We report the calculated lattice parameter a, Fermi velocity, density and density of states near the Fermi level of 12 crystals of the CsCl type. All values come from WC runs in SIESTA 5.4.2.

```
crystal  a (Å)  mean Fermi velocity (×10⁵ m/s)  density (g/cm³)  DOS within 0.2 eV of the Fermi level (states/eV per atom)
ScAg     3.383                             4.5              6.6                                                        0.8
YZn      3.512                             2.9              5.9                                                        1.1
NiAu     3.023                             2.3             15.4                                                        1.4
ZnNi     2.844                             4.6              9.0                                                        0.6
TiAu     3.226                             2.7             12.1                                                        1.2
LaAg     3.752                             4.7              7.8                                                        1.1
SrTl     4.044                             7.8              7.3                                                        0.6
CaTl     3.845                             9.2              7.1                                                        0.5
TiCo     2.940                             3.3              7.0                                                        1.1
NbRu     3.151                             3.4             10.3                                                        1.6
MgTl     3.649                            13.0              7.8                                                        0.4
ZrRh     3.265                             5.6              9.3                                                        0.9
```

The highest Fermi velocity belongs to MgTl (13.0 ×10⁵ m/s), the lowest to NiAu (2.3 ×10⁵ m/s). Crystals with a higher Fermi velocity tend to have a lower density of states near the Fermi level. The trend does not hold for LaAg and ScAg. Although the Fermi velocity of LaAg is higher (4.7 ×10⁵ m/s versus 4.5 ×10⁵ m/s), its density of states near the Fermi level, 1.1 states/eV per atom, is higher than that of ScAg, 0.8 states/eV per atom. Going down the group for the varied element, the Fermi velocity decreases at every step (MgTl 13.0 ×10⁵ m/s, CaTl 9.2 ×10⁵ m/s, SrTl 7.8 ×10⁵ m/s). Averaged over the 3 crystals that contain thallium, the Fermi velocity is 10.0 ×10⁵ m/s. The remaining crystals average 3.8 ×10⁵ m/s.